### Calculated formation energy and mean nearest-neighbour distance of crystals that contain aluminium

The table lists the formation energy and mean nearest-neighbour distance of 14 crystals that contain aluminium, calculated with PET-OMat-S in UPET.

```
crystal	structure	formation energy (eV/atom)	mean nearest-neighbour distance (Å)
Al6Sb3AsP2	Cm	-0.2960	2.4828
Al7Cu	Fm-3m	-0.0121	2.8084
Al3InN4	P-43m	-1.0158	1.9533
Al2B2SbN3	P3m1	-0.3872	1.7490
HfTi3AlN3	P-3m1	-1.4525	2.2214
Al2GaIn	Pm	0.1155	2.8549
Al4NiCu2Ag	Pmmm	-0.2376	2.5777
Ta2AlAg	Pmmm	0.0354	2.7748
AlCoPt2	R3m	-0.3282	2.5478
Al5Cu3Pt2	P4/mmm	-0.4913	2.6219
AlAuS2	P6_3/mmc	-0.7342	2.3411
Al2B3P5	R3m	-0.2555	2.0690
Al2CoNi	Pmc2_1	-0.4557	2.4365
Al4Sb3P	Amm2	-0.2140	2.5496
```

Most crystals with a higher formation energy also show a larger mean nearest-neighbour distance. The tendency does not hold for Al2B3P5 and Al5Cu3Pt2. Although Al2B3P5 has the higher formation energy, -0.2555 eV/atom against -0.4913 eV/atom, its mean nearest-neighbour distance of 2.0690 Å is smaller than the 2.6219 Å of Al5Cu3Pt2.